The following table summarizes calculated change in volume per atom and distance to the site's neighbours for 9 point defects in crystals that contain nitrogen. The calculations employed PBE as implemented in the unnamed plane-wave code.

| crystal | crystal structure | defect | change in volume (%) | mean distance to neighbours (Å) |
|---|---|---|---|---|
| GaN | wurtzite | Ta-doped, +0.75% biaxial strain in the (0001) plane, cell of 36 atoms | 1.041 | 2.03 |
| Sc3InN4 | P4/mmm | Ge-doped, cell of 32 atoms | −1.587 | 2.18 |
| Zr3TiN2 | Amm2 | Hf-doped, cell of 24 atoms | −0.250 | 2.24 |
| InN | wurtzite | 5.56% Pb | 1.208 | 2.25 |
| Sc2InN3 | Immm | 25% Zr | 1.315 | 2.27 |
| In2AsN | R3m | 25% Cd, −2% biaxial strain in the (0001) plane | 1.982 | 2.29 |
| In8AsN7 | Cm | 12.5% Zn | 2.433 | 2.34 |
| Hf2CN | C2/m | 12.5% O | 0.104 | 2.35 |
| Sn3N4 | P6_3/m | S-doped, cell of 28 atoms | 4.612 | 2.50 |

In general, the distance to the site's neighbours is larger where the change in volume per atom is larger, although the relation is not strict. One departure from the trend concerns Sc2InN3 with 25% Zr and Hf2CN with 12.5% O: the change in volume per atom of Sc2InN3 with 25% Zr is larger (1.315 % versus 0.104 %), yet its distance to the site's neighbours (2.27 Å) is smaller than that of Hf2CN with 12.5% O (2.35 Å). Among the crystals considered, S-doped Sn3N4 has the largest change in volume per atom (4.612 %), while Ge-doped Sc3InN4 has the smallest (−1.587 %).